Below are change in volume per atom and distance to the site's neighbours of 20 point defects in crystals that contain hydrogen. All values were calculated with r2SCAN in VASP.

```
crystal    crystal structure                      defect  change in volume (%)  mean distance to neighbours (Å)
CaH2                    Pnma  Sc-doped, cell of 24 atoms                -3.913                             2.20
Na2PtH6                Fm-3m  Li-doped, cell of 36 atoms                -2.467                             2.49
SrAlSnH                 P3m1   P-doped, cell of 36 atoms                -1.884                             2.46
ZrH                 P4_2/mmc                    12.5% Hf                -0.836                             2.02
CaMg3H8                 Immm  Ga-doped, cell of 24 atoms                -0.486                             1.88
Li3AlH6                  R-3  Si-doped, cell of 40 atoms                 0.384                             1.65
Mg2OsH6                Fm-3m  Sc-doped, cell of 72 atoms                 0.390                             2.32
KCuH3                 I4/mcm  Ba-doped, cell of 40 atoms                 0.984                             2.75
NbH                   I4/mmm  Sb-doped, cell of 32 atoms                 0.994                             2.25
YH2Cl                 P6/mmm                      25% Se                 1.664                             2.69
RbNaH2                P4/mmm  Cs-doped, cell of 32 atoms                 2.330                             2.89
LiH2N                    I-4                     12.5% C                 2.375                             1.11
MgH2                  rutile  In-doped, cell of 48 atoms                 2.429                             2.05
HfH2                  I4/mmm  Sn-doped, cell of 48 atoms                 2.757                             2.39
V2H                 I4_1/amd                       25% N                 2.774                             1.90
SrLiTiH6               F-43m  Cd-doped, cell of 36 atoms                 2.912                             1.96
LuH2                fluorite   N-doped, cell of 24 atoms                 2.973                             2.16
Na2LiAlH6              Fm-3m  Ag-doped, cell of 40 atoms                 3.514                             1.95
CoH4Cl2O2               C2/m                    12.5% Te                 4.286                             2.35
CaMgFeH6               F-43m  In-doped, cell of 36 atoms                 8.140                             1.90
```

The largest distance to the site's neighbours belongs to Cs-doped RbNaH2 (2.89 Å), the smallest to LiH2N with 12.5% C (1.11 Å). Here the distance to the site's neighbours says little about the change in volume per atom.

The distance to the site's neighbours barely separates Ga-doped CaMg3H8 from In-doped CaMgFeH6 (1.88 Å, 1.90 Å). The change in volume per atom does: -0.486 % for Ga-doped CaMg3H8, 8.140 % for In-doped CaMgFeH6. 4 crystals here contain lithium. Their distance to the site's neighbours averages 1.67 Å, against 2.29 Å for the others.